**Results for zinc vacancies: maximum shift of a host atom and outward shift of the neighbours**

We look at 14 zinc vacancies in this table. The maximum shift of a host atom and outward shift of the neighbours were calculated with PET-OMAD-S, using UPET.

```
crystal,crystal structure,defect,max. shift of a host atom (Å),mean outward shift of neighbours (Å)
TiZn3,Cu3Au type,"Zn vacancy, cell of 31 atoms",0.0,-0.015
ZnCu7,P2/m,"Zn vacancy, cell of 31 atoms",0.1,-0.037
ZnCu3,P-6m2,"Zn vacancy, cell of 35 atoms",0.1,-0.041
ZnPd,R-3m,"Zn vacancy, cell of 31 atoms",0.1,-0.041
ZnAu,NiAs type,"Zn vacancy, cell of 31 atoms",0.1,-0.062
LiZn,CsCl type,"Zn vacancy, cell of 31 atoms",0.2,-0.120
CaZn2Sb2,P-3m1,"Zn vacancy, cell of 29 atoms",0.2,-0.125
ZnTe,P6_222,"Zn vacancy, cell of 23 atoms",0.2,-0.138
ZnCd3Te4,Amm2,"Zn vacancy, cell of 31 atoms",0.2,-0.142
Zn6TeSeS4,P3m1,"Zn vacancy (site 3 of 6), cell of 35 atoms",0.2,-0.160
ZnCd2Te2Se,P3m1,"Zn vacancy, cell of 23 atoms",0.4,-0.178
Zn6Te5Se,P31m,"Zn vacancy (site 3 of 3), cell of 35 atoms",0.2,-0.183
Zn6TeSe3S2,P3m1,"Zn vacancy (site 5 of 6), cell of 35 atoms",0.3,-0.242
HgZnTe2,P-4m2,"Zn vacancy, cell of 31 atoms",0.3,-0.247
```

The largest outward shift of the neighbours belongs to the Zn vacancy in TiZn3 (−0.015 Å). The smallest outward shift of the neighbours belongs to the Zn vacancy in HgZnTe2 (−0.247 Å). Compare the outward shift of the neighbours with the maximum shift of a host atom. On the whole, a larger outward shift of the neighbours comes with a smaller maximum shift of a host atom. The Zn vacancy in ZnCd2Te2Se and the Zn vacancy in Zn6TeSe3S2 break the pattern. The Zn vacancy in ZnCd2Te2Se has the larger outward shift of the neighbours, at −0.178 Å against −0.242 Å. Its maximum shift of a host atom, 0.4 Å, is larger than the 0.3 Å of the Zn vacancy in Zn6TeSe3S2.